For 9 films with (100) faces that contain tin we compute the surface energy and mean nearest-neighbour distance with PBEsol in SIESTA. The table gives the values.

```
crystal        crystal structure    film  surface energy (J/m²)  mean nearest-neighbour distance (Å)
SnO2(100)                   Pbcn   4.8 Å                  1.664                                 2.00
Pt2SiSn(100)              Pmn2_1   7.2 Å                  1.526                                 2.45
Cu3Sn(100)                  Pmmn   8.7 Å                  1.361                                 2.60
CuAuSn(100)               I4/mmm   8.1 Å                  1.153                                 2.64
SnPbSe2(100)              P4/nmm   8.7 Å                  0.377                                 2.84
AuSn2Pb2(100)               Aea2  13.9 Å                  0.657                                 2.85
Ag3Sn(100)                  Pmmn   9.6 Å                  0.878                                 2.92
Sn4Pb(100)                 I-4m2   7.0 Å                  0.479                                 2.96
BaSn(100)                   Cmcm  10.7 Å                  0.895                                 3.21
```

Among the crystals, BaSn(100) reaches the largest mean nearest-neighbour distance with 3.21 Å, while SnO2(100) shows the smallest mean nearest-neighbour distance with 2.00 Å. The table shows a tendency for the surface energy to decrease as the mean nearest-neighbour distance increases. A case that does not fit is the comparison of BaSn(100) (mean nearest-neighbour distance 3.21 Å, surface energy 0.895 J/m²) with SnPbSe2(100) (mean nearest-neighbour distance 2.84 Å, surface energy 0.377 J/m²), where the larger mean nearest-neighbour distance is accompanied by a higher surface energy.